Calculations with PBEsol in VASP provided the densities for the 10 crystals of space group P3m1 in the following table. The column of mean atomic mass derives from the chemical formula rather than from the calculations.

| crystal | density (g/cm³) | mean atomic mass (u) |
|---|---|---|
| ZnHgTeSe | 6.92 | 118.1 |
| Mg2Zn3HgTe6 | 5.44 | 100.9 |
| Al4Tl4Sb3AsP4 | 5.76 | 93.1 |
| Zn2BeTeSe2 | 5.28 | 70.9 |
| NbMoN | 8.79 | 67.6 |
| MgZn2Cd3Se2S4 | 4.55 | 64.9 |
| GdYO3 | 7.20 | 58.8 |
| AlGa3Sb4N8 | 5.79 | 52.2 |
| MgNiCu | 6.20 | 48.8 |
| MgZnCu2O4 | 5.05 | 35.1 |

Of all entries, NbMoN has the highest density (8.79 g/cm³) and MgZn2Cd3Se2S4 the lowest (4.55 g/cm³). The mean atomic mass and the density show no clear relation in this table. Taking only the 4 crystals that contain magnesium, the mean density comes to 5.31 g/cm³. The remaining crystals give 6.62 g/cm³. These results say nothing about whether each crystal can be made. Several exist only on paper.